The table below lists density and formation energy for 17 crystals of three elements, all calculated with PET-OMat-S+D3(BJ) in UPET 0.3.1.

\begin{tabular}{lrr}
\hline
crystal & density (g/cm³) & formation energy (eV/atom) \\
\hline
Cs3HI2 (P4/mmm) & 3.307 & -1.175 \\
In4AsP3 (R3m) & 4.950 & -0.176 \\
Cd4HgTe5 (Imm2) & 6.142 & -0.297 \\
Cd3Te2Se (P31m) & 5.697 & -0.410 \\
LuVS4 (I4\_1/amd) & 4.353 & -1.248 \\
Na3PS4 (I-43m) & 2.352 & -1.024 \\
AlGa4Sb5 (R3m) & 5.261 & -0.081 \\
In2BN3 (Cmc2\_1) & 6.834 & -0.273 \\
GaInSe2 (P-3m1) & 5.267 & -0.498 \\
Zr3Si3N8 (R3) & 4.760 & -1.266 \\
K2PtCl6 (Fm-3m) & 3.514 & -1.507 \\
Zn2SeS (Pmc2\_1) & 4.771 & -0.757 \\
GaInAs2 (Cm) & 5.409 & -0.214 \\
In4Sb3As (P-43m) & 5.590 & -0.054 \\
Sr3BiAs (Pm-3m) & 4.633 & -0.845 \\
MoTeS (P6\_3mc) & 6.971 & -0.607 \\
CsGaS2 (C2/c) & 3.614 & -1.159 \\
\hline
\end{tabular}

The formation energy and the density mostly rise together in this table. Against the trend, AlGa4Sb5 combines a higher formation energy than MoTeS (-0.081 eV/atom versus -0.607 eV/atom) with a lower density (5.261 g/cm³ versus 6.971 g/cm³). Likewise, In4AsP3 has a higher formation energy than Cd3Te2Se (-0.176 eV/atom compared with -0.410 eV/atom), while its density is lower, at 4.950 g/cm³ against 5.697 g/cm³. Between Na3PS4, at 2.352 g/cm³, and MoTeS, at 6.971 g/cm³, lie all other densities of the table.